# Films with (100) faces, calculated band gap, electron affinity and ionisation energy

The table holds band gap, electron affinity and ionisation energy for 7 films with (100) faces. The values come from LDA calculations run in GPAW. Structures had been relaxed with HSE06 before these calculations.

| crystal | crystal structure | film | band gap (eV) | electron affinity (eV) | ionisation energy (eV) |
|---|---|---|---|---|---|
| Ba2SrS3(100) | Immm | 11.0 Å | 1.58 | 2.4 | 4.0 |
| SrZnAsF(100) | P4/nmm | 8.1 Å | 0.89 | 2.9 | 3.8 |
| Mg2SbN3(100) | Cmc2_1 | 15.4 Å | 1.60 | 3.6 | 5.2 |
| Sn2Te5(100) | C2/m | 5.8 Å | 1.01 | 3.7 | 4.7 |
| InAlN2(100) | Pna2_1 | 8.6 Å | 1.06 | 4.6 | 5.6 |
| AgSbS(100) | Pnma | 12.3 Å | 0.32 | 4.6 | 4.9 |
| CdHgS2(100) | Pna2_1 | 14.3 Å | 0.70 | 5.2 | 5.9 |

The highest ionisation energy in the table belongs to CdHgS2(100) (5.9 eV), the lowest to SrZnAsF(100) (3.8 eV). Ionisation energy and electron affinity tend to rise together in this table. Compare Ba2SrS3(100) with SrZnAsF(100): ionisation energy 4.0 eV against 3.8 eV, electron affinity 2.4 eV against 2.9 eV. The ionisation energy of Ba2SrS3(100) is higher, yet its electron affinity is smaller.